The data set covers 13 crystals with the half-Heusler structure. Their density of states near the Fermi level and Fermi velocity are computed values, from WC calculations run in Elk 10.4.9. Before these calculations, all geometries had been optimised using PBEsol. The column giving mean atomic mass is obtained from each formula and is not an outcome of the calculations.

```
crystal  mean atomic mass (u)  DOS within 0.2 eV of the Fermi level (states/eV per atom)  mean Fermi velocity (×10⁵ m/s)
HfPtSn                    164                                                        0.6                            6.36
HfAgSn                    135                                                        0.5                            5.09
HfWSi                     130                                                        0.9                            2.17
HfNiSn                    119                                                        0.8                            4.69
ErNiSb                    116                                                        2.6                            0.50
DyNiSb                    114                                                        2.7                            0.41
NiPtSi                     94                                                        0.6                            6.75
PdSiAs                     70                                                        0.5                            6.86
RuSiGe                     67                                                        0.8                            4.79
AlCuRh                     64                                                        0.5                            5.74
NiPdSi                     64                                                        0.6                            6.97
NiSiAs                     54                                                        0.6                            5.83
FeSiAs                     53                                                        0.7                            3.72
```

Crystals with a higher Fermi velocity generally have a lower density of states near the Fermi level, although the pattern is not without exceptions. The trend does not hold for NiPtSi and HfAgSn. Although NiPtSi has the higher Fermi velocity of the two (6.75 ×10⁵ m/s versus 5.09 ×10⁵ m/s), its density of states near the Fermi level of 0.6 states/eV per atom is higher than that of HfAgSn (0.5 states/eV per atom). A further case is NiPdSi, whose Fermi velocity (6.97 ×10⁵ m/s) is higher than that of AlCuRh (5.74 ×10⁵ m/s) but whose density of states near the Fermi level (0.6 states/eV per atom) is higher than that of AlCuRh (0.5 states/eV per atom).